The table lists the outward shift of the neighbours and maximum shift of a host atom of 13 point defects in crystals that contain silicon, calculated with GFN1-xTB in tblite 0.8.0.

```
crystal,crystal structure,defect,mean outward shift of neighbours (Å),max. shift of a host atom (Å)
SiGeSn2,P-4m2,"Si-on-Ge antisite, cell of 32 atoms",-0.028,0.030
Si3Ge7,R3m,"Ge-on-Si antisite (site 2 of 3), cell of 30 atoms",0.025,0.032
SiGe2Sn,R3m,"Ge-on-Si antisite, cell of 28 atoms",0.033,0.042
Si2Ge,I-4m2,"Ge-on-Si antisite (next to 4 Si), cell of 30 atoms",0.051,0.051
SiGe,Pm,"Si-on-Ge antisite (site 8 of 8), cell of 32 atoms",-0.047,0.053
Si3Ge2,R3m,"Si vacancy (site 5 of 6), cell of 39 atoms",-0.139,0.145
Si3Ge,R-3m,"Si vacancy (next to 3 Ge and 1 Si), cell of 31 atoms",-0.101,0.181
SiGeSn,P3m1,"Si-on-Sn antisite (next to 1 Ge and 3 Si), cell of 24 atoms",-0.194,0.199
Si3GeSnC3,P3m1,"Si vacancy (site 1 of 3), cell of 31 atoms",0.236,0.255
Si3Ge4Sn,Amm2,"Ge vacancy (next to 4 Si), −2% biaxial strain in the (001) plane, cell of 31 atoms",-0.323,0.491
SiSn,R-3m,"Si vacancy (next to 4 Sn), cell of 31 atoms",-0.615,0.689
Si3Sn,P-4m2,"Si vacancy (next to 4 Si), cell of 31 atoms",-0.698,0.775
SiGe3Sn4,P3m1,"Si vacancy, cell of 31 atoms",-0.437,1.565
```

In most cases, a crystal with a larger outward shift of the neighbours has a smaller maximum shift of a host atom. The tendency does not hold for the Si vacancy in Si3GeSnC3 and the Si-on-Ge antisite in SiGeSn2: the Si vacancy in Si3GeSnC3 has the larger outward shift of the neighbours, 0.236 Å against −0.028 Å, but a larger maximum shift of a host atom, 0.255 Å against 0.030 Å.